The following table gives calculated birefringence, density and volume per atom for 6 crystals of three elements. The calculations used LDA and were carried out with Quantum ESPRESSO 7.5. The mean atomic mass is not a calculated result. It follows directly from the chemical formula.

| crystal | structure | birefringence, extraordinary less ordinary index | density (g/cm³) | mean atomic mass (u) | volume per atom (Å³) |
|---|---|---|---|---|---|
| BaZrS3 | cubic perovskite | 0.00 | 4.477 | 65 | 24.090 |
| Li4I3Br | Pm-3m | 0.00 | 4.378 | 61 | 23.157 |
| Al3BP4 | P-43m | 0.00 | 2.539 | 27 | 17.628 |
| KLaO2 | R-3m | -0.21 | 4.974 | 53 | 17.526 |
| KNbO3 | P4mm | -0.14 | 4.825 | 36 | 12.389 |
| LiTaO3 | R3c | 0.04 | 7.709 | 47 | 10.162 |

As a tendency, the density is lower for crystals whose volume per atom is larger. BaZrS3 and Al3BP4 run against the tendency: with a volume per atom of 24.090 Å³ against 17.628 Å³, BaZrS3 has the larger volume per atom, whereas its density, 4.477 g/cm³ against 2.539 g/cm³, is higher. Compared with Al3BP4, BaZrS3 has a larger volume per atom, yet a higher density. The explanation is its mean atomic mass of 65 u, which exceeds the 27 u of Al3BP4. Of the crystals listed, BaZrS3 has the largest volume per atom (24.090 Å³) and LiTaO3 the smallest (10.162 Å³).